Calculated band gaps of crystals that contain oxygen

The following table gathers calculated band gaps for 10 crystals that contain oxygen. The calculations were performed in VASP 6.6.1 at the r2SCAN level. The mean atomic mass depends only on the formula and is therefore not a calculated quantity.

```
crystal           mean atomic mass (u)  band gap (eV)
SiO2 (Ia-3d)                     20.03           6.40
SiO2 (Fddd)                      20.03           6.40
SiO2 (Im-3m)                     20.03           6.24
Al2O3 (P2_1/c)                   20.39           5.21
Sc2Ge2O7 (Fd-3m)                 31.56           4.32
BaTiO3 (Amm2)                    46.64           2.52
V2O5 (Pmmn)                      25.98           2.19
NiO2 (Fd-3m)                     30.23           1.61
HfIn4SiO6 (C2)                   63.49           0.00
IrO (NiAs type)                 104.11           0.00
```

There is a general tendency for the band gap to be smaller in those crystals whose mean atomic mass is higher. The tendency does not hold for Sc2Ge2O7 and V2O5. Although the mean atomic mass of Sc2Ge2O7 is higher (31.56 u as against 25.98 u), its band gap of 4.32 eV is larger than the 2.19 eV of V2O5.